The values of formation energy and minimum direct gap in the table come from PBE calculations in GPAW on 13 crystals of three elements. The column for mean atomic mass follows directly from each formula and involves no calculation of the crystal.

| crystal | formation energy (eV/atom) | minimum direct gap (eV) | mean atomic mass (u) |
|---|---|---|---|
| BaSrF4 (Pmn2_1) | -3.83 | 6.9 | 50 |
| ZrHfO4 (P2_1/m) | -3.42 | 4.3 | 56 |
| SnSiO4 (P6_3) | -1.98 | 3.0 | 35 |
| CsGaS2 (C2/c) | -1.08 | 3.0 | 67 |
| YTaO4 (Cmmm) | -3.14 | 2.7 | 56 |
| Si3Ge2C5 (Cm) | 0.01 | 2.1 | 29 |
| Na2ZnO2 (Ibam) | -1.34 | 1.4 | 29 |
| CaCd2P2 (P-3m1) | -0.60 | 0.8 | 65 |
| ScSbTe3 (Cc) | -0.52 | 0.7 | 110 |
| VInC2 (P6_3mc) | 0.64 | 0.7 | 47 |
| GaAlAs2 (R3m) | -0.41 | 0.7 | 62 |
| AgSbSe2 (P3m1) | -0.11 | 0.6 | 97 |
| SrSnSe3 (Pnma) | -0.94 | 0.4 | 89 |

Of all entries, VInC2 has the highest formation energy, at 0.64 eV/atom, and BaSrF4 has the lowest, at -3.83 eV/atom. Crystals with a larger minimum direct gap mostly have a lower formation energy.

One exception involves Si3Ge2C5 and SrSnSe3. The minimum direct gap of Si3Ge2C5 is larger (2.1 eV against 0.4 eV), but its formation energy is higher (0.01 eV/atom against -0.94 eV/atom). The mean formation energy reaches -2.47 eV/atom among the 4 crystals that contain oxygen and -0.76 eV/atom among the rest.